Crystals that contain iron: net spin moment per atom and formation energy

This table covers 10 crystals that contain iron. It shows net spin moment per atom and formation energy. These were computed with PBE, using Quantum ESPRESSO. Mean atomic mass comes from the formula alone. No calculation is needed. Not all of these crystals need to exist in practice. Calculations like these do not settle that, and some are only on paper.

```
crystal     structure  net moment per atom (μB)  mean atomic mass (u)  formation energy (eV/atom)
LiFePO4           I-4                       0.6                 22.54                     −1.9004
TiFeBi2O6        Amm2                       0.4                 61.77                     −1.6403
Mn2FePd9       P4/mmm                       1.1                 93.63                     −0.2007
FeCo3Pt3Mo      P-4m2                       0.9                114.23                     −0.1150
InFe2Co4Ge       R-3m                       1.4                 66.86                     −0.0388
FeNiPdIr         Pmmm                       1.2                103.29                     −0.0037
FeNiCuPd         Pmm2                       1.0                 71.13                      0.0068
Fe2Ni5Cu3      P4/mmm                       0.8                 59.58                      0.0449
MnFe2       CdI2 type                       1.8                 55.54                      0.0837
Fe2Co3Ag3        P4mm                       1.4                 76.51                      0.2359
```

The largest net spin moment per atom in the table belongs to MnFe2. The smallest belongs to TiFeBi2O6. Crystals with a larger net spin moment per atom mostly have a higher formation energy as well. The tendency does not hold for Mn2FePd9 and Fe2Ni5Cu3. The net spin moment per atom is 1.1 μB for Mn2FePd9 and 0.8 μB for Fe2Ni5Cu3. The formation energy is −0.2007 eV/atom for Mn2FePd9 and 0.0449 eV/atom for Fe2Ni5Cu3, so lower for Mn2FePd9. Compare also InFe2Co4Ge with FeNiCuPd. The net spin moment per atom is larger for InFe2Co4Ge (1.4 μB) than for FeNiCuPd (1.0 μB). The formation energy of InFe2Co4Ge (−0.0388 eV/atom) is nevertheless lower than that of FeNiCuPd (0.0068 eV/atom).